# Table of density, lattice parameter b, volume per atom and lattice parameter c for crystals of space group Pmm2 that contain nitrogen

VASP calculations at the rVV10 level gave the density, lattice parameter b, volume per atom and lattice parameter c of the 12 crystals of space group Pmm2 that contain nitrogen listed here.

```
crystal	density (g/cm³)	b (Å)	volume per atom (Å³)	c (Å)
Al2B2AsN3	2.790	7.0517	14.325	5.3419
Ga2B2AsN3	3.906	6.9970	14.772	5.4384
GaB3P2N2	2.853	6.7639	13.976	5.3748
GaB3As2N2	3.958	6.6590	14.683	5.5397
AlB3As2N2	3.404	6.6284	14.467	5.5130
InB3As2N2	4.409	6.3457	15.307	5.8371
GaB3Sb2N2	4.854	6.2825	15.981	5.9291
HfTa2NbN4	12.464	5.8543	11.479	5.2145
Ta2NbVN4	10.901	5.7245	10.697	5.0819
Zr2TaNbN4	9.108	5.5967	11.675	5.3858
Hf2TaNbN4	12.426	5.5782	11.473	5.3470
Ti2TaNbN4	8.473	5.4180	10.426	5.1614
```

The largest lattice parameter c belongs to GaB3Sb2N2, the smallest to Ta2NbVN4. Volume per atom and lattice parameter c mostly rise together here. One exception: Al2B2AsN3 has a larger volume per atom than Zr2TaNbN4 (14.325 Å³ against 11.675 Å³), while its lattice parameter c is smaller (5.3419 Å against 5.3858 Å).